What follows is a set of 16 crystals of three elements, with the maximum zone-centre phonon frequency without LO shift and volume per atom of each worked out by calculation with PBEsol in GPAW.

| crystal | structure | max. phonon at Γ, no LO shift (cm⁻¹) | volume per atom (Å³) |
|---|---|---|---|
| AlAuS2 | I-42d | 438.9 | 20.60 |
| In2SbAs | P3m1 | 205.1 | 31.10 |
| GaInSb2 | R3m | 207.3 | 31.39 |
| PbSnS2 | Pmm2 | 139.0 | 24.78 |
| InCuSe2 | P-4m2 | 208.0 | 24.12 |
| Pb2TeSe | R-3m | 123.0 | 30.65 |
| CaMoO3 | cubic perovskite | 679.0 | 11.95 |
| HfWN2 | P-6m2 | 590.4 | 10.80 |
| ZnBeSe2 | P3m1 | 507.3 | 19.65 |
| Ca4As2O | I4/mmm | 430.9 | 22.22 |
| Ca2SeS | P-6m2 | 233.4 | 29.29 |
| AlInAs2 | P3m1 | 343.7 | 25.38 |
| Mo2AsP | Pmn2_1 | 398.5 | 15.03 |
| Na2CaSe2 | Ibam | 270.0 | 29.67 |
| HgCdSe2 | R3m | 181.7 | 28.53 |
| TiSi2C3 | I-4m2 | 820.6 | 11.24 |

The maximum zone-centre phonon frequency without LO shift and the volume per atom pull in opposite directions for most of these crystals, a higher maximum zone-centre phonon frequency without LO shift generally coming with a smaller volume per atom. The trend is not without exceptions. The maximum zone-centre phonon frequency without LO shift of Na2CaSe2 is higher than that of PbSnS2, 270.0 cm⁻¹ compared with 139.0 cm⁻¹, but the volume per atom of Na2CaSe2 is larger: 29.67 Å³ against 24.78 Å³. AlAuS2 and Mo2AsP break the pattern too: AlAuS2 has the higher maximum zone-centre phonon frequency without LO shift (438.9 cm⁻¹ against 398.5 cm⁻¹), yet its volume per atom, at 20.60 Å³, is larger than that of Mo2AsP (15.03 Å³).